**Table of density of states near the Fermi level and maximum atomic spin moment for crystals of space group P-6m2**

Calculations with PBE in GPAW 26.7.0 gave the density of states near the Fermi level and maximum atomic spin moment shown below for 16 crystals of space group P-6m2. Structural relaxation was done separately, with PBE+D3(BJ), prior to these calculations. The mean atomic mass is given for reference. It comes from the formula, not from the calculations. The calculations do not address whether these crystals can all be made. Some have not been made.

```
crystal    DOS within 0.2 eV of the Fermi level (states/eV per atom)  max. spin moment of an atom (μB)  mean atomic mass (u)
VWS4                                                            0.31                             0.650                 60.50
MoPF                                                            0.78                             0.376                 48.64
VSbAs2Br2                                                       0.43                             0.747                 80.39
MoSbF                                                           0.77                             1.683                 78.90
VGaSe2S2                                                        0.69                             0.906                 57.12
VBiS4                                                           0.68                             0.690                 64.69
NbVSe2S2                                                        0.73                             0.717                 60.99
VMoS4                                                           0.32                             0.648                 45.86
VInSe2S2                                                        0.65                             0.593                 64.64
TiReSe4                                                         0.70                             0.178                 91.66
ReMoSe2S2                                                       0.46                             0.360                 84.04
VSbAs2I2                                                        0.61                             0.941                 96.06
MoAsF                                                           0.76                             0.490                 63.29
NbVS4                                                           0.62                             0.774                 45.35
VFeSe2S2                                                        0.52                             1.309                 54.81
TaFeS4                                                          0.63                             1.435                 60.84
```

The maximum atomic spin moment ranges from 0.178 μB for TiReSe4 to 1.683 μB for MoSbF. In this table, the maximum atomic spin moment and the mean atomic mass show no clear relation. Series with one element exchanged down a group: MoPF 0.376 μB, MoAsF 0.490 μB, MoSbF 1.683 μB. The maximum atomic spin moment rises at each step.